Results for crystals of three elements: minimum optical phonon frequency, longitudinal speed of sound and shear modulus

Below are the minimum optical phonon frequency, longitudinal speed of sound and shear modulus of 9 crystals of three elements. All values were calculated at the MEAM level with LAMMPS.

| crystal | structure | min. optical phonon at Γ (cm⁻¹) | longitudinal speed of sound (km/s) | shear modulus (GPa) |
|---|---|---|---|---|
| Fe2Co2Ni | C2/m | 117.85 | 6.42 | 88.07 |
| Fe2Co7Ni | P3m1 | 45.93 | 6.03 | 83.04 |
| FeCo2Ni2 | C2/m | 146.83 | 6.00 | 80.11 |
| MnFe2Co3 | Cmmm | 72.62 | 5.97 | 68.80 |
| MnFe2Ni9 | Cmmm | 114.95 | 5.88 | 84.26 |
| MnCoNi6 | Pmm2 | 150.70 | 5.86 | 82.92 |
| MnFe2Co2 | Fmm2 | 45.38 | 5.77 | 63.32 |
| MnFeCo2 | Imm2 | 73.24 | 5.63 | 52.36 |
| MnFeNi2 | I-4m2 | 183.49 | 5.52 | 60.96 |

MnFeNi2 shows the lowest longitudinal speed of sound (5.52 km/s), and Fe2Co2Ni the highest (6.42 km/s). The shear modulus and the longitudinal speed of sound broadly rise together. Crystals with a higher shear modulus mostly also have a higher longitudinal speed of sound. One departure from the trend: MnFe2Ni9 has a higher shear modulus than FeCo2Ni2 (84.26 GPa versus 80.11 GPa), while its longitudinal speed of sound is lower (5.88 km/s versus 6.00 km/s). Likewise, MnCoNi6 has a higher shear modulus than MnFe2Co3 (82.92 GPa compared with 68.80 GPa), while the longitudinal speed of sound of MnCoNi6, 5.86 km/s, is lower than the 5.97 km/s found for MnFe2Co3. Averaged over the 6 crystals that contain manganese, the longitudinal speed of sound is 5.77 km/s. For the rest of the table the mean is 6.15 km/s.